# Poisson's ratio, minimum optical phonon frequency, maximum zone-centre phonon frequency without LO shift and elastic constant C12 of crystals that contain aluminium

Calculated values of Poisson's ratio, minimum optical phonon frequency, maximum zone-centre phonon frequency without LO shift and elastic constant C12 are given for 9 crystals that contain aluminium. All calculations were carried out in VASP at the optPBE-vdW level.

| crystal | Poisson's ratio | min. optical phonon at Γ (cm⁻¹) | max. phonon at Γ, no LO shift (cm⁻¹) | C12 (GPa) |
|---|---|---|---|---|
| AlAuTe2 (I-42d) | 0.338 | 10.45 | 294 | 40.0 |
| NaZn2AlTe4 (I-42m) | 0.345 | 38.42 | 295 | 27.5 |
| Zn2AlAuTe4 (I-42m) | 0.310 | 27.13 | 295 | 35.8 |
| NaAlTe2 (I-42d) | 0.352 | 38.25 | 316 | 20.0 |
| Mn2Al (I4/mmm) | 0.245 | 294.93 | 368 | 113.3 |
| ZnAlPSe (R3m) | 0.270 | 79.01 | 418 | 43.0 |
| ZnAlSbSe (R3m) | 0.270 | 48.58 | 332 | 29.2 |
| Zn2AlAgTe4 (I-42m) | 0.310 | 38.00 | 295 | 33.3 |
| ZnAlSeN (R3m) | 0.291 | 97.40 | 505 | 57.1 |

The Poisson's ratio and the elastic constant C12 largely run in opposite directions: the higher the elastic constant C12, the lower the Poisson's ratio in most cases. One deviation is found for AlAuTe2 and ZnAlSbSe. The elastic constant C12 is 40.0 GPa for AlAuTe2 and 29.2 GPa for ZnAlSbSe, while the Poisson's ratio is 0.338 and 0.270, so the Poisson's ratio of AlAuTe2 is higher despite its higher elastic constant C12. The average elastic constant C12 differs between the 5 crystals that contain tellurium (31.3 GPa) and the rest of the table (60.6 GPa).